**Phonon-limited hole mobility at 300 K and formation energy of crystals of three elements**

Using VASP with r2SCAN, the phonon-limited hole mobility at 300 K and formation energy were calculated for 11 crystals of three elements. The table below shows what came out. Mobilities combine HSE06 bands (VASP) with GGA electron–phonon couplings (Quantum ESPRESSO).

| crystal | structure | hole mobility at 300 K (cm²/(V s)) | formation energy (eV/atom) |
|---|---|---|---|
| B3P2N | Imm2 | 716.9 | -0.4285 |
| B4PN3 | Pm | 628.6 | -0.6397 |
| Zn2TeSe | P3m1 | 150.2 | -0.6714 |
| ZrPdSn | half-Heusler | 121.3 | -0.8732 |
| TiPtSn | half-Heusler | 59.0 | -0.9434 |
| TiIrSb | half-Heusler | 86.3 | -0.9590 |
| Be2SeS | P-4m2 | 227.8 | -1.0681 |
| CaMoN2 | P6_3/mmc | 812.9 | -1.1106 |
| Sr2AuAs | Heusler | 321.2 | -1.1161 |
| Ba2AuAs | Heusler | 110.4 | -1.1462 |
| Sc2TeS2 | Immm | 148.2 | -1.9379 |

- If we compare the formation energy with the phonon-limited hole mobility at 300 K, no clear pattern appears. Knowing one of them here does not tell us much about the other.
- Of all the crystals in the table, CaMoN2 has the highest phonon-limited hole mobility at 300 K, at 812.9 cm²/(V s), and TiPtSn has the lowest phonon-limited hole mobility at 300 K, at 59.0 cm²/(V s).
- On average, the phonon-limited hole mobility at 300 K is 719.5 cm²/(V s) for the 3 crystals that contain nitrogen and 153.1 cm²/(V s) for all the others.